Computed effective hole mass and mean nearest-neighbour distance, crystals that contain lutetium

For 12 crystals that contain lutetium, effective hole mass and mean nearest-neighbour distance were calculated with PBEsol, using SIESTA 5.4.2. The results are collected below.

```
crystal               hole mass (mₑ)  mean nearest-neighbour distance (Å)
LuScO3 (P2_1/m)                 0.91                                2.093
LuGaO3 (C2/m)                   1.19                                1.922
LuGaO3 (R3m)                    1.53                                2.076
LuAlO3 (R3c)                    0.87                                1.942
LuYSe2F2 (R-3m)                 0.38                                2.549
Lu3CuTe2S3 (P-62m)              0.54                                2.455
LuAgSe2 (P2_12_12_1)            0.51                                2.691
LuAuO2 (P6_3/mmc)               0.69                                2.082
LuAgO2 (R-3m)                   0.73                                2.104
Lu2O3 (R-3c)                    1.35                                2.172
LuNbO4 (P-4m2)                  1.38                                2.071
KLuS2 (R-3m)                    0.47                                2.799
```

- A larger mean nearest-neighbour distance tends to come with a smaller effective hole mass.
- Compare LuGaO3 (R3m) and LuGaO3 (C2/m). With 2.076 Å, the mean nearest-neighbour distance of LuGaO3 (R3m) is larger than the 1.922 Å of LuGaO3 (C2/m), yet its effective hole mass, 1.53 mₑ, is larger than 1.19 mₑ.
- The largest effective hole mass belongs to LuGaO3 (R3m) with 1.53 mₑ, the smallest effective hole mass to LuYSe2F2 with 0.38 mₑ.
- The 8 crystals that contain oxygen have a mean effective hole mass of 1.08 mₑ, the others one of 0.47 mₑ.